# Fermi velocities, computed for crystals that contain carbon

This table covers 7 crystals that contain carbon. Their Fermi velocities were calculated with WC using Quantum ESPRESSO. Structural relaxation preceded these calculations and was done with PBEsol. Mean atomic masses in the table come directly from the formulas, not from the calculations.

| crystal | structure | mean Fermi velocity (×10⁵ m/s) | mean atomic mass (u) |
|---|---|---|---|
| TaWCN | R3m | 6.62 | 98 |
| HfTaCN | R3m | 7.87 | 96 |
| TaMoCN | R3m | 5.77 | 76 |
| TaSiC2 | R3m | 3.70 | 58 |
| LiC | P6_3/mmc | 4.54 | 9 |
| LiC | rock salt | 5.53 | 9 |
| LiC | zinc blende | 3.59 | 9 |

HfTaCN shows the highest Fermi velocity in the table (7.87 ×10⁵ m/s), while LiC (zinc blende) shows the lowest (3.59 ×10⁵ m/s). The mean atomic mass and the Fermi velocity mostly rise together in this table. TaSiC2 runs against this tendency: its mean atomic mass of 58 u is higher than that of LiC (rock salt) (9 u), yet its Fermi velocity, 3.70 ×10⁵ m/s, is lower than the 5.53 ×10⁵ m/s of LiC (rock salt). Split by whether they contain nitrogen, the crystals give mean Fermi velocities of 6.75 ×10⁵ m/s for the 3 that do and 4.34 ×10⁵ m/s for the others.